MACE calculations with MACE-MPA-0 provided the minimum optical phonon frequency, Poisson's ratio and elastic constant C12 of the 15 crystals that contain sulfur in the table.

```
crystal,structure,min. optical phonon at Γ (cm⁻¹),Poisson's ratio,C12 (GPa)
Al2CS,P3m1,154.4,0.2770,96.00
CeTiS2,R-3m,119.6,0.2794,43.12
FeCo4CuS8,F-43m,119.2,0.3087,86.66
ScAl2InS6,R3,90.6,0.3245,69.18
GaInS3,R-3,60.4,0.3757,76.28
YPbPS,P4/mmm,60.4,0.2834,69.75
Sn2Se3S,R-3m,49.4,0.2568,23.49
YInS2,R3m,37.3,0.2603,20.59
RbPt2S3,R-3m,33.9,0.3118,25.47
Cd4SnTeS4,R3m,33.4,0.3422,48.26
Y2Te2S,P-6m2,32.9,0.3410,47.40
Mg2HgSeS2,P3m1,31.1,0.3668,38.58
Sc2Se2S,P-6m2,-71.5,0.3446,70.06
Ba2ZrTiS6,Fm-3m,-88.4,0.2755,36.29
CaTiSO2,P4/mmm,-216.9,0.2583,115.18
```

For these crystals, the Poisson's ratio and the elastic constant C12 appear unrelated. By convention, the table reports imaginary phonon frequencies with a negative sign. Any such frequency means that the structure is unstable in the form considered.